Calculated gap between filled and empty levels and maximum atomic spin moment for 8 point defects in crystals that contain silicon are tabulated here. Method: LDA, program: GPAW 26.7.0.

| crystal | crystal structure | defect | gap between filled and empty levels (eV) | max. spin moment of an atom (μB) |
|---|---|---|---|---|
| SiC | zinc blende | 12.5% V | 0.000 | 0.812 |
| SiO2 | I-42d | 25% Li | 0.000 | 0.426 |
| SiGeN2O | Cc | N interstitial, cell of 31 atoms | 1.006 | 0.322 |
| In2Si2O7 | C2/m | 14.3% N | 0.188 | 0.257 |
| ZrSiGe2O8 | C2/m | Bi-doped, cell of 48 atoms | 0.038 | 0.223 |
| Si9Ge3N16 | P1 | N vacancy (site 7 of 16), cell of 27 atoms | 0.105 | 0.155 |
| Si3N4 | I-43d | N vacancy, cell of 27 atoms | 0.000 | 0.097 |
| Si3Ge3N8 | P-6 | N vacancy (next to 3 Ge), cell of 27 atoms | 0.000 | 0.084 |

Knowing the maximum atomic spin moment of a crystal here says little about its gap between filled and empty levels.